## Table of effective hole mass and band gap for crystals that contain zinc

For 12 crystals that contain zinc, effective hole mass and band gap were calculated with PBEsol+U in VASP and are given in the table. Before these calculations, the structures had been relaxed with r2SCAN.

```
crystal	structure	hole mass (mₑ)	band gap (eV)
Li2ZnSnS4	Pc	0.742	2.3
ZnIn4P4S	R3m	0.158	0.5
ZnAl2O4	spinel	1.444	4.3
SrZn2O3	Immm	1.061	1.8
MgZnSeS	P3m1	0.451	2.1
Zn2BeSe2S	P3m1	0.332	2.1
Zn2Cd4Se3S3	P3m1	0.292	0.7
Zn2SeS	R3m	0.353	1.8
Zn5CdS6	P3m1	0.593	1.6
Zn6WMoN8	Pm	1.435	2.4
Zn3WN4	Pmn2_1	1.377	2.8
Zn3MoN4	Pmn2_1	1.509	2.3
```

Of the crystals listed, ZnAl2O4 had the largest band gap, 4.3 eV, and ZnIn4P4S the smallest band gap, 0.5 eV. A tendency showed between effective hole mass and band gap: the two mostly rose together. The comparison of Zn5CdS6 with Zn2BeSe2S ran the other way. With 0.593 mₑ against 0.332 mₑ, Zn5CdS6 had the larger effective hole mass, yet its band gap of 1.6 eV was smaller than the 2.1 eV of Zn2BeSe2S. The 7 crystals that contain sulfur had a mean band gap of 1.6 eV, the others one of 2.7 eV. Whether every crystal listed here can actually be made was not established by these calculations. Some are known only as calculated structures.